# Calculated minimum direct gaps for crystals of space group Imm2

For 12 crystals of space group Imm2, the minimum direct gaps were calculated with r2SCAN+D3(BJ) in GPAW. The results are given below. Geometries come from a prior relaxation with PBEsol. The mean atomic mass is not a calculated result but follows directly from the formula. Whether each of these crystals can actually be made is not shown by such calculations, and some exist only on paper.

| crystal | mean atomic mass (u) | minimum direct gap (eV) |
|---|---|---|
| AlGa4As5 | 68.0 | 1.212 |
| CsLiGe2 | 71.3 | 0.709 |
| Ga5As3P2 | 63.5 | 1.546 |
| Al2BAs3 | 48.3 | 1.341 |
| Zn5TeSe4 | 77.0 | 1.543 |
| Al2InAsP2 | 50.9 | 1.856 |
| AlGa2As3 | 65.2 | 1.432 |
| GaIn2AsP2 | 72.7 | 0.849 |
| Al2GaAsP2 | 43.4 | 1.991 |
| Cd5TeSe4 | 100.6 | 0.859 |
| Mg5TeSe4 | 56.5 | 2.613 |
| Al4GaAs5 | 55.2 | 1.861 |

Of the crystals in the table, Mg5TeSe4 has the largest minimum direct gap, at 2.613 eV, and CsLiGe2 has the smallest minimum direct gap, at 0.709 eV. As a rule, the mean atomic mass falls as the minimum direct gap rises, although individual crystals deviate. Compare Ga5As3P2 and Al2BAs3: the minimum direct gap is 1.546 eV for Ga5As3P2 and 1.341 eV for Al2BAs3, so Ga5As3P2 has the larger minimum direct gap. Its mean atomic mass is nevertheless higher, at 63.5 u against 48.3 u.